## Calculated lattice parameter a, density of states near the Fermi level and density: crystals of space group P3m1 that contain carbon

The following 6 crystals of space group P3m1 that contain carbon are listed with their lattice parameter a, density of states near the Fermi level and density, as calculated in VASP with PBE+D3(BJ).

```
crystal    a (Å)  DOS within 0.2 eV of the Fermi level (states/eV per atom)  density (g/cm³)
TaBiC2     3.615                                                      0.359             10.0
GePb2C     4.078                                                      0.411              8.1
NbBiC2     3.612                                                      0.427              7.9
VBiC2      3.466                                                      0.491              7.7
Si3GeSnC3  3.357                                                      0.153              4.7
Si2GeC     3.418                                                      0.257              3.9
```

Lattice parameter a ranges from 3.357 Å for Si3GeSnC3 to 4.078 Å for GePb2C. As a tendency, density is higher in crystals whose lattice parameter a is larger. Compare GePb2C and TaBiC2: lattice parameter a 4.078 Å against 3.615 Å, density 8.1 g/cm³ against 10.0 g/cm³. Here the larger lattice parameter a comes with a density that is lower.